Crystals that contain boron: density, maximum zone-centre phonon frequency without LO shift and minimum optical phonon frequency

The density, maximum zone-centre phonon frequency without LO shift and minimum optical phonon frequency given here for 10 crystals that contain boron are results of PET-OMat-S+D3(BJ) calculations carried out with UPET 0.3.1.

```
crystal,structure,density (g/cm³),"max. phonon at Γ, no LO shift (cm⁻¹)",min. optical phonon at Γ (cm⁻¹)
GaB5P3N3,Amm2,2.82,1561,-174.2
AlB5AsN5,Cm,2.51,1409,36.3
AlB2PN2,P-6m2,2.29,1245,-538.4
AlB3P2N2,Imm2,2.25,1166,32.9
B2PN,Cm,2.91,1071,265.0
In2B3PN4,Imm2,5.59,909,58.8
LuScB2S6,R-3,3.68,833,39.8
InBSbP,R3m,5.35,679,69.1
InBSbP,P3m1,5.36,655,63.5
Ga2B2Sb2AsP,Pm,5.38,586,49.9
```

Among the crystals listed, the density is highest for In2B3PN4 at 5.59 g/cm³ and lowest for AlB3P2N2 at 2.25 g/cm³. Crystals with a higher density tend to have a lower maximum zone-centre phonon frequency without LO shift.

GaB5P3N3 does not follow this tendency. Compared with AlB3P2N2, it has the higher density (2.82 g/cm³ against 2.25 g/cm³), but the higher maximum zone-centre phonon frequency without LO shift (1561 cm⁻¹ against 1166 cm⁻¹). The mean density is 5.43 g/cm³ for the 3 crystals that contain indium and 3.12 g/cm³ for all others in the table. Imaginary phonon frequencies are listed as negative values. Where one occurs, the structure is not stable in the form given.